For 8 crystals that contain oxygen, the table gives the density and volume per atom as calculated with SevenNet-0 in SevenNet 0.13.0. The formula gives the mean atomic mass, so no calculation enters it.

```json
[
  {"crystal": "SrTi2PbO6 (Pmm2)", "mean atomic mass (u)": 48.7, "density (g/cm³)": 5.8, "volume per atom (Å³)": 14.0},
  {"crystal": "BaSrRu2O6 (Fm-3m)", "mean atomic mass (u)": 52.3, "density (g/cm³)": 6.7, "volume per atom (Å³)": 13.0},
  {"crystal": "LiTaO3 (P4mm)", "mean atomic mass (u)": 47.2, "density (g/cm³)": 6.2, "volume per atom (Å³)": 12.7},
  {"crystal": "TiAlBi2O6 (Amm2)", "mean atomic mass (u)": 58.9, "density (g/cm³)": 7.9, "volume per atom (Å³)": 12.4},
  {"crystal": "Sc2GaBiO6 (Cm)", "mean atomic mass (u)": 46.5, "density (g/cm³)": 6.3, "volume per atom (Å³)": 12.2},
  {"crystal": "ScTiAlBiO6 (R3)", "mean atomic mass (u)": 42.5, "density (g/cm³)": 6.0, "volume per atom (Å³)": 11.7},
  {"crystal": "Ca2MgSO6 (Fm-3m)", "mean atomic mass (u)": 23.3, "density (g/cm³)": 3.7, "volume per atom (Å³)": 10.4},
  {"crystal": "LiNiO2 (R-3m)", "mean atomic mass (u)": 24.4, "density (g/cm³)": 4.6, "volume per atom (Å³)": 8.7}
]
```

Most crystals that have a higher mean atomic mass also show a larger volume per atom. One departure is seen for TiAlBi2O6, whose mean atomic mass of 58.9 u is higher than the 48.7 u of SrTi2PbO6, while its volume per atom of 12.4 Å³ is smaller than the 14.0 Å³ of SrTi2PbO6. At the top of the range for volume per atom stands SrTi2PbO6 with 14.0 Å³. At the bottom stands LiNiO2 with 8.7 Å³.